**Point defects in crystals that contain titanium: defect formation energy and maximum shift of a host atom**

The 14 point defects in crystals that contain titanium in the table come with their defect formation energy and maximum shift of a host atom. These are MACE-MPA-0+D3(BJ) results from MACE.

\begin{tabular}{lrrrr}
\hline
crystal & crystal structure & defect & defect formation energy (eV) & max. shift of a host atom (Å) \\
\hline
Ba2TiSnO6 & Amm2 & Ti interstitial, cell of 31 atoms & 4.041 & 1.532 \\
TiO2 & P4\_2/mnm & N interstitial, cell of 25 atoms & 4.210 & 0.920 \\
ZrHfTi2Se8 & Pm & Ti vacancy (site 1 of 2), cell of 23 atoms & 4.155 & 0.886 \\
Zr2HfTiO8 & I-42m & Hf interstitial, cell of 25 atoms & 1.815 & 0.529 \\
Ba2ZrTiO6 & P4mm & O vacancy (next to 1 Ti), cell of 29 atoms & 5.230 & 0.426 \\
ZrHf2TiS8 & – & S vacancy (next to 1 Hf and 2 Ti), sheet, cell of 35 atoms & 2.010 & 0.379 \\
Hf3TiO8 & I-42m & O vacancy (4-fold site), cell of 23 atoms & 5.236 & 0.301 \\
Mg4ZrTiO8 & C2/m & Mg vacancy (6-fold site), cell of 27 atoms & 8.024 & 0.181 \\
Ti3GeO8 & P2/m & Ti vacancy (site 2 of 2), cell of 47 atoms & 13.735 & 0.167 \\
TiSi3O8 & Cmmm & O vacancy (site 1 of 3), cell of 23 atoms & 6.486 & 0.157 \\
Hf3TiS8 & P2/m & Ti interstitial, cell of 25 atoms & -2.433 & 0.155 \\
HfTiO4 & P2\_1 & Ti-on-Hf antisite, cell of 24 atoms & 1.873 & 0.127 \\
TiPtSi & Pnma & Pt-on-Ti antisite, cell of 24 atoms & 1.834 & 0.060 \\
Ti2Pt2SiGe & R3m & Ti-on-Pt antisite (next to 1 Ge, 3 Si and 4 Ti), cell of 24 atoms & 3.561 & 0.019 \\
\hline
\end{tabular}

The Ti vacancy in Ti3GeO8 has the highest defect formation energy here (13.735 eV). The Ti interstitial in Hf3TiS8 has the lowest (-2.433 eV). In these crystals, maximum shift of a host atom and defect formation energy do not appear to be related in any clear way.